Below are calculated values of density and volume per atom for 18 crystals that contain phosphorus. All calculations used PET-OMAD-S in UPET.

```json
[
  {"crystal": "FeMoP", "structure": "Pnma", "density (g/cm³)": 8.584, "volume per atom (Å³)": 11.786},
  {"crystal": "TaNb3As2P2", "structure": "Pmm2", "density (g/cm³)": 8.512, "volume per atom (Å³)": 16.374},
  {"crystal": "Nb2Cd3Sb3P", "structure": "R3m", "density (g/cm³)": 6.497, "volume per atom (Å³)": 26.107},
  {"crystal": "Cd6AsP3", "structure": "R-3m", "density (g/cm³)": 5.896, "volume per atom (Å³)": 23.724},
  {"crystal": "Zn3GaAs2P", "structure": "P-6m2", "density (g/cm³)": 5.437, "volume per atom (Å³)": 19.489},
  {"crystal": "AlIn5Sb4P2", "structure": "P3m1", "density (g/cm³)": 5.244, "volume per atom (Å³)": 30.348},
  {"crystal": "Ag5PS4Cl2", "structure": "Amm2", "density (g/cm³)": 5.182, "volume per atom (Å³)": 20.548},
  {"crystal": "Ga2PN", "structure": "P-4m2", "density (g/cm³)": 4.987, "volume per atom (Å³)": 15.352},
  {"crystal": "AlGa3SbAs2P", "structure": "Pm", "density (g/cm³)": 4.776, "volume per atom (Å³)": 23.415},
  {"crystal": "Al2Ga2Sb3P", "structure": "P3m1", "density (g/cm³)": 4.632, "volume per atom (Å³)": 26.425},
  {"crystal": "AlIn3AsP3", "structure": "Amm2", "density (g/cm³)": 4.539, "volume per atom (Å³)": 24.662},
  {"crystal": "GaInAsP3", "structure": "P3m1", "density (g/cm³)": 4.346, "volume per atom (Å³)": 22.440},
  {"crystal": "Ga7AsP6", "structure": "R3m", "density (g/cm³)": 4.341, "volume per atom (Å³)": 20.461},
  {"crystal": "AlGa3As2P2", "structure": "P-1", "density (g/cm³)": 4.280, "volume per atom (Å³)": 21.724},
  {"crystal": "Mg2SnPBr3", "structure": "P4/mmm", "density (g/cm³)": 4.175, "volume per atom (Å³)": 24.888},
  {"crystal": "Al2In2AsP3", "structure": "Fmm2", "density (g/cm³)": 4.009, "volume per atom (Å³)": 23.375},
  {"crystal": "Al5As4P", "structure": "R3m", "density (g/cm³)": 3.454, "volume per atom (Å³)": 22.384},
  {"crystal": "ZnSiP2", "structure": "P3m1", "density (g/cm³)": 3.416, "volume per atom (Å³)": 18.887}
]
```

Of all entries, AlIn5Sb4P2 has the largest volume per atom (30.348 Å³). The smallest belongs to FeMoP (11.786 Å³). Sorting by volume per atom gives no clear ordering of the density. Density is set by the mean atomic mass and the volume per atom: mass (u) / volume (Å³) × 1.6605 = density (g/cm³).

Whether all listed crystals can be made is not established by these calculations. Some are known only on paper.